## Fermi velocity and density of states near the Fermi level of crystals of the CdI2 type

We calculated the Fermi velocity and density of states near the Fermi level of 7 crystals of the CdI2 type with LDA, using SIESTA. The results are shown in the table below. The atomic positions and cell shapes come from an earlier relaxation with PBEsol. We should keep in mind that the mean atomic mass is not a calculated result. It is simply read off from the formula.

```
crystal  mean Fermi velocity (×10⁵ m/s)  mean atomic mass (u)  DOS within 0.2 eV of the Fermi level (states/eV per atom)
Ta2C                               4.12                124.64                                                      0.238
TaW2                               7.93                182.88                                                      0.423
NbW2                               8.09                153.53                                                      0.446
W2Mo                               7.97                154.54                                                      0.505
WMo2                               7.67                125.25                                                      0.558
CoIr2                              4.52                147.79                                                      1.134
Fe2Ni                              2.46                 56.79                                                      1.401
```

Comparing any two crystals in the table, the one with the higher mean atomic mass will usually have the higher Fermi velocity too. This is a general pattern rather than a rule without exceptions. We can see an exception when we compare TaW2 with NbW2. TaW2 has the higher mean atomic mass (182.88 u against 153.53 u), and yet its Fermi velocity of 7.93 ×10⁵ m/s is lower than the 8.09 ×10⁵ m/s of NbW2. On average, the Fermi velocity is 7.92 ×10⁵ m/s for the 4 crystals that contain tungsten and 3.70 ×10⁵ m/s for all the others.